## Table of Young's modulus and longitudinal speed of sound for crystals that contain palladium

This table holds the Young's modulus and longitudinal speed of sound of 19 crystals that contain palladium. The numbers come from MACE-MPA-0 calculations run in MACE 0.3.16.

```
crystal      structure  Young's modulus (GPa)  longitudinal speed of sound (km/s)
CoPdSi2           P2_1                 152.36                               6.035
Ni5Pd             P2/m                 226.25                               5.808
CoNi6Pd           Pmm2                 215.42                               5.768
Co3Pd            P-6m2                 225.90                               5.634
Pd7RhMo           Fmm2                 187.43                               4.896
FePd3             C2/m                 162.97                               4.838
Fe2PdPt         P4/mmm                 205.57                               4.833
CoPdPt            I4mm                 231.16                               4.815
Pd6SiGe2           P-6                 114.62                               4.539
Sc4Pd3PtSb4      P-43m                 104.61                               4.481
NiPdGe2         P2_1/m                 112.95                               4.477
Sc4PdPt3Sb4      P-43m                 122.49                               4.432
NiCu2Pd3Sn2       Pmmm                 124.64                               4.339
PdPtS2            Pmm2                  71.27                               4.236
Pd3PtSe8           R-3                  67.81                               3.679
PdPtTe4         Pca2_1                  65.01                               3.323
PdTe2             Pa-3                  60.11                               3.307
AgHg4Pd4        I4/mmm                  65.74                               3.013
In8AuPd           C222                  19.32                               2.523
```

Compare the longitudinal speed of sound and Young's modulus columns. Mostly, where the longitudinal speed of sound is higher, the Young's modulus is higher too. The trend is not strict. For CoPdSi2 the longitudinal speed of sound is 6.035 km/s, for CoPdPt it is 4.815 km/s. So CoPdSi2 has the higher longitudinal speed of sound. But the Young's modulus of CoPdSi2 (152.36 GPa) is lower than that of CoPdPt (231.16 GPa). 4 crystals in the table contain cobalt. Their mean longitudinal speed of sound is 5.563 km/s. For the others, the mean is 4.182 km/s. The longitudinal speed of sound spans from 2.523 km/s for In8AuPd to 6.035 km/s for CoPdSi2.